Formation energy and density of crystals that contain tantalum

What follows are the calculated formation energy and density of 8 crystals that contain tantalum. The method was PBE+D3(BJ), and the program was the unnamed code.

| crystal | structure | formation energy (eV/atom) | density (g/cm³) |
|---|---|---|---|
| TaSbF8 | P2/m | -2.699 | 4.862 |
| Ta2CuP3F3 | Cm | -1.032 | 6.523 |
| TaS2 | CdI2 type | -1.170 | 7.312 |
| TaBiTe2Se2 | P3m1 | -0.244 | 8.531 |
| TaBiSe2O2 | P3m1 | -0.800 | 8.549 |
| HfTaTe2Se2 | Cm | -0.760 | 8.662 |
| TaPt3Se6S2 | Pm | -0.472 | 8.902 |
| TaWSe4 | C2/m | -0.674 | 9.178 |

The density spans a range from 4.862 g/cm³ for TaSbF8 to 9.178 g/cm³ for TaWSe4. The density and the formation energy mostly move together. A higher density usually comes with a higher formation energy. HfTaTe2Se2 and TaBiTe2Se2 break the pattern. The density of HfTaTe2Se2, 8.662 g/cm³, is higher than the 8.531 g/cm³ of TaBiTe2Se2. Even so, its formation energy is lower: -0.760 eV/atom against -0.244 eV/atom. Split the table in two. The 5 crystals that contain selenium average 8.764 g/cm³ in density, and the remaining ones average 6.232 g/cm³.